### Calculated volume per atom and density of states near the Fermi level of crystals of space group P3m1

I ran PBE+D3(BJ) calculations in VASP for 11 crystals of space group P3m1, and the table gives the resulting volume per atom and density of states near the Fermi level.

| crystal | volume per atom (Å³) | DOS within 0.2 eV of the Fermi level (states/eV per atom) |
|---|---|---|
| TiSnTeSe3 | 24.60 | 0.194 |
| Pt3Te2Se4 | 21.11 | 0.336 |
| In2Te3 | 36.50 | 0.359 |
| InCu | 18.12 | 0.364 |
| CuBiSe2 | 26.36 | 0.401 |
| ReWTe3S | 21.77 | 0.506 |
| TaWTe2Se2 | 22.61 | 0.545 |
| NbPt2Te4S2 | 22.51 | 0.569 |
| ScTaTe2S2 | 23.46 | 0.666 |
| PtReSe2S2 | 18.56 | 0.784 |
| NbBiSe2S2 | 22.19 | 0.795 |

Comparing the density of states near the Fermi level with the volume per atom across the table, no consistent relation emerges. At the upper end of the density of states near the Fermi level values is NbBiSe2S2 with 0.795 states/eV per atom. At the lower end is TiSnTeSe3 with 0.194 states/eV per atom.